Results for crystals of space group Cmcm: volume per atom and shear modulus

Below are volume per atom and shear modulus for 18 crystals of space group Cmcm. All numbers come from our own PET-MAD-S 1.6 calculations in UPET 0.3.1.

```json
[
  {"crystal": "Zr2HfCN2", "volume per atom (Å³)": 12.302, "shear modulus (GPa)": 150},
  {"crystal": "MoTeO6", "volume per atom (Å³)": 13.583, "shear modulus (GPa)": 128},
  {"crystal": "HfTiCu2Ge2", "volume per atom (Å³)": 15.192, "shear modulus (GPa)": 70},
  {"crystal": "Ti3Ru", "volume per atom (Å³)": 15.705, "shear modulus (GPa)": 60},
  {"crystal": "YIn2N3", "volume per atom (Å³)": 15.536, "shear modulus (GPa)": 58},
  {"crystal": "Y2TlCuS4", "volume per atom (Å³)": 23.045, "shear modulus (GPa)": 33},
  {"crystal": "Zn2InN", "volume per atom (Å³)": 16.047, "shear modulus (GPa)": 21},
  {"crystal": "Na2AgAs", "volume per atom (Å³)": 22.710, "shear modulus (GPa)": 17},
  {"crystal": "BaSO4", "volume per atom (Å³)": 16.868, "shear modulus (GPa)": 16},
  {"crystal": "Na2AgSb", "volume per atom (Å³)": 26.141, "shear modulus (GPa)": 15},
  {"crystal": "CsYZnTe3", "volume per atom (Å³)": 36.593, "shear modulus (GPa)": 13},
  {"crystal": "K4SbP2", "volume per atom (Å³)": 32.991, "shear modulus (GPa)": 12},
  {"crystal": "TlGeI3", "volume per atom (Å³)": 37.280, "shear modulus (GPa)": 10},
  {"crystal": "CsSrCl3", "volume per atom (Å³)": 34.456, "shear modulus (GPa)": 9},
  {"crystal": "CsLaZnTe3", "volume per atom (Å³)": 39.462, "shear modulus (GPa)": 8},
  {"crystal": "TlCl", "volume per atom (Å³)": 30.785, "shear modulus (GPa)": 7},
  {"crystal": "CsLi2Cl3", "volume per atom (Å³)": 26.958, "shear modulus (GPa)": 7},
  {"crystal": "Cs2LiBi", "volume per atom (Å³)": 46.183, "shear modulus (GPa)": 6}
]
```

The shear modulus and the volume per atom tend to move in opposite directions: a higher shear modulus usually comes with a smaller volume per atom. CsYZnTe3 and CsLi2Cl3 do not fit the tendency. With the higher shear modulus (13 GPa against 7 GPa), CsYZnTe3 still has the larger volume per atom (36.593 Å³ against 26.958 Å³).